### Mean nearest-neighbour distance and formation energy for a set of crystals that contain silicon

The data set covers 13 crystals that contain silicon. For each of them the table gives the mean nearest-neighbour distance and formation energy, calculated with r2SCAN in VASP 6.6.1.

\begin{tabular}{lrrr}
\hline
crystal & structure & mean nearest-neighbour distance (Å) & formation energy (eV/atom) \\
\hline
Zr3Hf2Ti3Si8 & Pmm2 & 2.6427 & -0.5010 \\
Ni6IrRuSi6Ge2 & R3 & 2.3840 & -0.3883 \\
ZnIn2SiO6 & P-6m2 & 1.8992 & -1.9082 \\
SiPb2C & P-4m2 & 2.4513 & 1.0346 \\
Si5Sn & P-6m2 & 2.3953 & 0.1250 \\
NiPt4W2Si5 & Pm & 2.4275 & -0.4010 \\
Ni2Ru5Si2Ge2 & P3m1 & 2.4547 & -0.2142 \\
TiTaSi4 & P2\_1/m & 2.4983 & -0.3984 \\
Si5SnC6 & Cm & 1.8981 & -0.0981 \\
TiPtRu2Si4 & Pm & 2.4265 & -0.6233 \\
SiSn & Pmma & 2.5241 & 0.1649 \\
Si2Sn3 & Cm & 2.5707 & 0.1139 \\
Si5Sn2C3 & Cm & 2.0197 & 0.2951 \\
\hline
\end{tabular}

Knowing the formation energy of a crystal in this table tells little about its mean nearest-neighbour distance. I split the table into the 3 crystals that contain carbon and the others. The mean formation energy is 0.4105 eV/atom for the first group and -0.4031 eV/atom for the second. I find the highest formation energy for SiPb2C (1.0346 eV/atom) and the lowest formation energy for ZnIn2SiO6 (-1.9082 eV/atom).